# Table of minimum optical phonon frequency, maximum zone-centre phonon frequency without LO shift and density for crystals of space group Fd-3m

Listed below are 11 crystals of space group Fd-3m with their minimum optical phonon frequency, maximum zone-centre phonon frequency without LO shift and density. These are calculated values, obtained with PBEsol in Quantum ESPRESSO.

\begin{tabular}{lrrr}
\hline
crystal & min. optical phonon at Γ (cm⁻¹) & max. phonon at Γ, no LO shift (cm⁻¹) & density (g/cm³) \\
\hline
CsAlO2 & -56.3 & 903.4 & 4.76 \\
CO2 & -407.6 & 1372.0 & 2.32 \\
LiIn & 132.5 & 282.5 & 5.21 \\
Ir & -130.8 & 327.2 & 21.12 \\
Si3N4 & 309.8 & 955.1 & 4.01 \\
HfS2 & 49.8 & 326.9 & 6.01 \\
RbAlO2 & -144.8 & 941.6 & 3.68 \\
CdAg & 104.7 & 143.3 & 10.10 \\
NbW & 172.7 & 255.3 & 14.02 \\
KAlO2 & -180.6 & 962.4 & 2.53 \\
Co & 42.8 & 468.9 & 8.91 \\
\hline
\end{tabular}

Of the crystals in the table, Ir has the highest density, at 21.12 g/cm³, and CO2 has the lowest density, at 2.32 g/cm³. Crystals with a higher maximum zone-centre phonon frequency without LO shift tend, on the whole, to have a lower density.

An exception can be seen in Ir, whose maximum zone-centre phonon frequency without LO shift (327.2 cm⁻¹) is higher than that of LiIn (282.5 cm⁻¹), while its density (21.12 g/cm³) is higher than that of LiIn (5.21 g/cm³). Averaged over the 4 crystals that contain oxygen, the density is 3.32 g/cm³. For the remaining crystals it is 9.91 g/cm³.

I should point out that a negative phonon frequency in the table stands for an imaginary one, and that its presence shows the structure is not stable in the form considered.